**A table of outward shift of the neighbours, maximum shift of a host atom and defect formation energy for point defects in crystals that contain silver**

To get a feel for how such data can be read, we start from a table of 14 point defects in crystals that contain silver. Their outward shift of the neighbours, maximum shift of a host atom and defect formation energy were calculated with SevenNet-l3i5 in SevenNet 0.13.0.

\begin{tabular}{lrrrrr}
\hline
crystal & crystal structure & defect & mean outward shift of neighbours (Å) & max. shift of a host atom (Å) & defect formation energy (eV) \\
\hline
Na3In2Ag & Fd-3m & In vacancy, cell of 23 atoms & -0.04 & 0.1 & 0.72 \\
Al6CoCu2Ag & P3m1 & Co-on-Cu antisite (next to 8 Al and 3 Co), cell of 30 atoms & -0.05 & 0.1 & -1.10 \\
Ag2F & CdI2 type & Ag vacancy, cell of 26 atoms & 0.01 & 0.1 & -0.45 \\
InAgAu3 & P3m1 & In vacancy, cell of 29 atoms & -0.04 & 0.4 & 1.43 \\
CuAg5Sn2 & Pmm2 & Ag vacancy (site 2 of 3), cell of 31 atoms & -0.07 & 0.3 & 0.31 \\
Al3CoAg2 & P3m1 & Ag vacancy (next to 6 Ag, 3 Al and 3 Co), cell of 23 atoms & -0.06 & 0.3 & 0.59 \\
Ta2Al5Ag & P4/mmm & Al vacancy (next to 8 Al and 4 Ta), cell of 31 atoms & -0.04 & 0.2 & 2.03 \\
Ag5Pb2O6 & P-31m & O vacancy, cell of 25 atoms & -0.18 & 0.4 & 1.45 \\
Ca3Ag3As2P & P-62m & Ag-on-Ca antisite, cell of 27 atoms & -0.03 & 0.3 & 2.80 \\
Cu2AgSn & P2\_1/m & Ag vacancy, cell of 31 atoms & -0.06 & 0.2 & 0.33 \\
GaAgSn2O6 & R3 & Ga-on-Ag antisite, cell of 40 atoms & -0.36 & 0.4 & -1.56 \\
InAg3 & P-3m1 & In-on-Ag antisite (next to 12 Ag), cell of 36 atoms & 0.03 & 0.0 & -0.34 \\
ZnAg3 & Cmmm & Zn-on-Ag antisite (next to 10 Ag and 2 Zn), cell of 32 atoms & -0.03 & 0.0 & -0.18 \\
AgAuTe4 & P2/c & Ag-on-Au antisite, cell of 24 atoms & 0.09 & 0.1 & 0.26 \\
\hline
\end{tabular}

Reading down the column, we find that the outward shift of the neighbours is largest for the Ag-on-Au antisite in AgAuTe4, at 0.09 Å, and smallest for the Ga-on-Ag antisite in GaAgSn2O6, at -0.36 Å. In most cases, the crystal with the larger maximum shift of a host atom of a pair is also the one whose outward shift of the neighbours is smaller, so one property tends to fall as the other rises. The comparison of the Ag-on-Ca antisite in Ca3Ag3As2P with the Co-on-Cu antisite in Al6CoCu2Ag goes against the trend. Although the Ag-on-Ca antisite in Ca3Ag3As2P has the larger maximum shift of a host atom of the two, 0.3 Å rather than 0.1 Å, its outward shift of the neighbours is larger: -0.03 Å against -0.05 Å. A second exception comes from the In vacancy in InAgAu3 and the Ag vacancy in Cu2AgSn. Of the two, the In vacancy in InAgAu3 has the larger maximum shift of a host atom, 0.4 Å against 0.2 Å, yet its outward shift of the neighbours of -0.04 Å is larger than the -0.06 Å of the Ag vacancy in Cu2AgSn. If we separate the crystals that contain tin from the others, we find a mean outward shift of the neighbours of -0.16 Å for these 3 and -0.03 Å for the remaining ones. In this example the defects carry no charge, and their energies are for atoms exchanged with the pure elements.